### Table of Grüneisen parameter, Debye temperature and c-axis lattice thermal conductivity at 300 K for crystals of space group R-3m that contain sulfur

The table lists the Grüneisen parameter, Debye temperature and c-axis lattice thermal conductivity at 300 K of 7 crystals of space group R-3m that contain sulfur, calculated with PET-OMAD-S in UPET.

```
crystal  Grüneisen parameter at 300 K  elastic Debye temperature (K)  c-axis lattice thermal conductivity at 300 K (W/(m K))
InTlS2                          1.813                            220                                                    1.10
RbBiS2                          1.966                            228                                                    1.39
RbLuS2                          1.544                            234                                                    2.46
KBiS2                           1.700                            247                                                    1.31
RbYS2                           1.528                            299                                                    3.00
KYS2                            1.403                            340                                                    2.76
RbScS2                          1.569                            351                                                    3.28
```

In general, the Debye temperature is lower where the Grüneisen parameter is larger. Although the Grüneisen parameter of RbScS2 (1.569) is larger than that of RbYS2 (1.528), the Debye temperature of RbScS2 (351 K) is higher than that of RbYS2 (299 K). RbBiS2 has the largest Grüneisen parameter of all entries, 1.966, while KYS2 has the smallest Grüneisen parameter, 1.403.